Table of volume per atom and density for crystals of three elements

For 15 crystals of three elements, the volume per atom and density were calculated with vdW-DF-cx using SIESTA. The results are given in the table below. The values of mean atomic mass were taken from the formulas and were not part of the computed results.

| crystal | structure | volume per atom (Å³) | mean atomic mass (u) | density (g/cm³) |
|---|---|---|---|---|
| ScB2N3 | Cm | 8.5 | 18.10 | 3.5 |
| BeSiP2 | R3m | 16.9 | 24.76 | 2.4 |
| BaTiO3 | R-3 | 14.3 | 46.64 | 5.4 |
| TaSbS5 | Amm2 | 27.0 | 66.14 | 4.1 |
| ZrTiGe | Cmcm | 18.1 | 70.57 | 6.5 |
| GaInAs2 | R-3m | 21.4 | 83.60 | 6.5 |
| GaAgSe2 | P-4m2 | 25.1 | 83.88 | 5.6 |
| In2AsP | P-4m2 | 27.7 | 83.88 | 5.0 |
| AlIn5Ni2 | P2/m | 19.7 | 89.81 | 7.6 |
| In3SbAs2 | P3m1 | 31.2 | 102.68 | 5.5 |
| In2TeSe | Fmmm | 30.1 | 109.05 | 6.0 |
| GaInTe2 | P-6m2 | 33.0 | 109.94 | 5.5 |
| Y2Pd2Pb | P4/mbm | 22.0 | 119.57 | 9.0 |
| Ge2Pb3C | Cm | 28.0 | 129.81 | 7.7 |
| Pd2BiSb | P-6m2 | 21.8 | 135.90 | 10.3 |

With 10.3 g/cm³, Pd2BiSb showed the highest density of all entries. At the other end, the density of BeSiP2 was 2.4 g/cm³. In most cases, a higher density was accompanied by a higher mean atomic mass.

Compared with In3SbAs2, ZrTiGe had a higher density (6.5 g/cm³ against 5.5 g/cm³) but a lower mean atomic mass (70.57 u against 102.68 u), contrary to the trend. Because density is mean atomic mass over volume per atom, the larger volume per atom of In3SbAs2 (31.2 Å³, against 18.1 Å³ for ZrTiGe) makes it less dense than ZrTiGe despite its heavier atoms. Another exception concerned GaInAs2 and GaInTe2. The density of GaInAs2, 6.5 g/cm³, was higher than the 5.5 g/cm³ of GaInTe2, whereas its mean atomic mass, 83.60 u, was lower than the 109.94 u found for GaInTe2. The lower density of GaInTe2 compared with GaInAs2, despite its heavier atoms, is explained by the volume per atom: 33.0 Å³ for GaInTe2 against 21.4 Å³ for GaInAs2. A similar density did not imply a similar mean atomic mass: BaTiO3 (5.4 g/cm³) and In3SbAs2 (5.5 g/cm³) had values of mean atomic mass of 46.64 u and 102.68 u, respectively.